This table lists 13 crystals that contain zinc together with their elastic constant C33, transverse speed of sound, maximum zone-centre phonon frequency without LO shift and elastic constant C11, each computed with PET-OMat-S as implemented in UPET.

<table>
<tr><th>crystal</th><th>structure</th><th>C33 (GPa)</th><th>transverse speed of sound (km/s)</th><th>max. phonon at Γ, no LO shift (cm⁻¹)</th><th>C11 (GPa)</th></tr>
<tr><td>SrZnO2</td><td>P4/mmm</td><td>150.48</td><td>3.03</td><td>458</td><td>194.6</td></tr>
<tr><td>ZnFeCo2</td><td>P4/mmm</td><td>199.70</td><td>2.98</td><td>280</td><td>226.6</td></tr>
<tr><td>Zn5SeS4</td><td>R3m</td><td>128.99</td><td>2.77</td><td>325</td><td>113.1</td></tr>
<tr><td>Ti2ZnPd</td><td>P4mm</td><td>154.89</td><td>2.73</td><td>290</td><td>162.7</td></tr>
<tr><td>Zn2BeSe2S</td><td>P3m1</td><td>135.42</td><td>2.67</td><td>520</td><td>105.8</td></tr>
<tr><td>MgZn5Se2S4</td><td>P3m1</td><td>116.94</td><td>2.62</td><td>353</td><td>101.8</td></tr>
<tr><td>ZnCdC2S6</td><td>R-3</td><td>55.75</td><td>2.13</td><td>865</td><td>94.5</td></tr>
<tr><td>Zn8Te3Se4S</td><td>P3m1</td><td>100.13</td><td>2.13</td><td>298</td><td>82.5</td></tr>
<tr><td>LiCe2ZnIn2</td><td>P-6m2</td><td>77.52</td><td>2.06</td><td>326</td><td>87.7</td></tr>
<tr><td>MgZn5Te3Se3</td><td>P3m1</td><td>88.40</td><td>2.02</td><td>270</td><td>75.3</td></tr>
<tr><td>LiGd2ZnIn2</td><td>P-6m2</td><td>49.62</td><td>1.92</td><td>374</td><td>97.2</td></tr>
<tr><td>Zn2NiAuGe2</td><td>R3m</td><td>122.81</td><td>1.47</td><td>250</td><td>116.2</td></tr>
<tr><td>Zn3Al5Au4</td><td>P-42m</td><td>97.83</td><td>0.98</td><td>287</td><td>94.1</td></tr>
</table>

The transverse speed of sound is highest for SrZnO2, at 3.03 km/s, and lowest for Zn3Al5Au4, at 0.98 km/s. A higher transverse speed of sound is, for the most part, accompanied by a higher elastic constant C33. One exception is ZnCdC2S6 relative to Zn2NiAuGe2. The transverse speed of sound is 2.13 km/s for ZnCdC2S6 and 1.47 km/s for Zn2NiAuGe2, but the elastic constant C33 of ZnCdC2S6, 55.75 GPa, is lower than the 122.81 GPa of Zn2NiAuGe2.